Films with (311) faces: calculated mean nearest-neighbour distance and surface energy

The table below lists the mean nearest-neighbour distance and surface energy of 7 films with (311) faces, calculated with MEAM in LAMMPS.

| crystal | crystal structure | film | mean nearest-neighbour distance (Å) | surface energy (J/m²) |
|---|---|---|---|---|
| V(311) | bcc | 6.8 Å | 2.41 | 2.7 |
| AlNi3(311) | Cu3Au type | 4.2 Å | 2.43 | 2.1 |
| Cu3Pd(311) | Cu3Au type | 5.5 Å | 2.49 | 1.5 |
| Pt(311) | fcc | 5.9 Å | 2.51 | 1.6 |
| Cu3Pt(311) | Cu3Au type | 5.5 Å | 2.52 | 1.7 |
| Rh(311) | fcc | 17.1 Å | 2.69 | 2.9 |
| Pd(311) | fcc | 8.2 Å | 2.69 | 1.7 |

Knowing the mean nearest-neighbour distance of a crystal in this table gives no clear indication of its surface energy.